Listed here are minimum direct gap, effective hole mass and formation energy for 9 crystals that contain indium. The values were obtained from calculations with PBE+D3(BJ) in ABINIT 10.8.3. The mean atomic mass is derived from the chemical formula rather than from the calculations.

```
crystal      structure  mean atomic mass (u)  minimum direct gap (eV)  hole mass (mₑ)  formation energy (eV/atom)
InH4NF4         I4/mcm                    21                    4.116            1.57                     -1.5694
InAgI4            P2/m                   122                    0.843            0.83                     -0.6823
GaInS2           P-6m2                    62                    0.968            0.35                     -0.6355
In2SeS           P-3m1                    85                    0.560            0.19                     -0.5315
In8Se5S3          P3m1                    88                    0.447            0.15                     -0.5180
In3Se2S             Cm                    89                    0.436            0.15                     -0.5091
In8Te2Se3S3         Pm                    94                    0.443            0.17                     -0.4550
In4Te2SeS           Cm                   103                    0.327            0.13                     -0.3901
InBiTeSe2          R3m                   122                    0.473            0.31                     -0.3532
```

In general, the minimum direct gap is smaller where the formation energy is higher. An exception is seen for InBiTeSe2 and In3Se2S: InBiTeSe2 has the higher formation energy of the two (-0.3532 eV/atom against -0.5091 eV/atom), yet its minimum direct gap is larger (0.473 eV against 0.436 eV). Of the listed crystals, InBiTeSe2 has the highest formation energy, at -0.3532 eV/atom, and InH4NF4 the lowest, at -1.5694 eV/atom.